## Elastic constant C44, transverse speed of sound and minimum direct gap of crystals of space group R-3m

The table lists the elastic constant C44, transverse speed of sound and minimum direct gap of 17 crystals of space group R-3m, calculated with PBEsol in Quantum ESPRESSO 7.5.

```
crystal    C44 (GPa)  transverse speed of sound (km/s)  minimum direct gap (eV)
NaScO2         51.65                             4.603                     4.72
SrCdF4         38.30                             2.378                     4.47
Ca2NCl         35.67                             3.799                     2.25
NaTlO2         35.01                             2.295                     0.74
KTlO2          32.14                             2.139                     1.09
NaInF4         31.91                             2.386                     4.43
RbTlO2         29.50                             1.918                     1.07
RbBiS2         26.71                             2.110                     1.68
NaYF4          26.60                             2.920                     6.77
LiSbSe2        24.59                             2.234                     0.54
NaSbSe2        23.26                             2.156                     0.88
NaInSe2        22.96                             2.213                     1.23
AuIrS2         20.86                             1.970                     1.34
LiYTe2         19.42                             2.050                     1.96
Ba2CaB2O6      16.09                             2.032                     4.31
AuIrSe2        13.88                             1.670                     1.05
K4CdSb2         3.21                             1.479                     0.91
```

On the whole, the transverse speed of sound is higher where the elastic constant C44 is higher. Compare RbTlO2 with NaInSe2. The elastic constant C44 of RbTlO2 is higher (29.50 GPa against 22.96 GPa), while its transverse speed of sound is lower (1.918 km/s against 2.213 km/s). Grouping the crystals helps here: the 3 that contain antimony have a mean elastic constant C44 of 17.02 GPa, the rest a mean of 28.62 GPa.